Table of Fermi velocity, formation energy and volume per atom: crystals of space group P-3m1

This table holds calculated Fermi velocity, formation energy and volume per atom for 9 crystals of space group P-3m1. The method is LDA, and the program is CP2K. Mean atomic masses are fixed by the formulas and need no calculation.

\begin{tabular}{lrrrr}
\hline
crystal & mean atomic mass (u) & mean Fermi velocity (×10⁵ m/s) & formation energy (eV/atom) & volume per atom (Å³) \\
\hline
MnZnTe2 & 93.88 & 4.278 & -0.039 & 22.5 \\
MnCdTe2 & 105.64 & 4.143 & -0.075 & 24.9 \\
Zr2PC & 56.36 & 3.243 & -1.045 & 15.0 \\
Al2Co & 37.63 & 4.741 & -0.225 & 12.8 \\
Zr2CN & 52.12 & 4.963 & -1.466 & 12.0 \\
ZnNiSn2 & 90.37 & 9.125 & -0.106 & 18.1 \\
NiCuSb2 & 91.44 & 7.282 & -0.099 & 17.6 \\
CrTe2 & 102.40 & 5.245 & -0.124 & 24.2 \\
VMoN2 & 43.73 & 5.152 & -1.230 & 9.0 \\
\hline
\end{tabular}

The highest Fermi velocity belongs to ZnNiSn2 (9.125 ×10⁵ m/s), the lowest to Zr2PC (3.243 ×10⁵ m/s). In this table, Fermi velocity and volume per atom show no clear relation. CrTe2 and VMoN2 have nearly the same Fermi velocity (5.245 ×10⁵ m/s and 5.152 ×10⁵ m/s) but clearly different volumes per atom (24.2 Å³ and 9.0 Å³).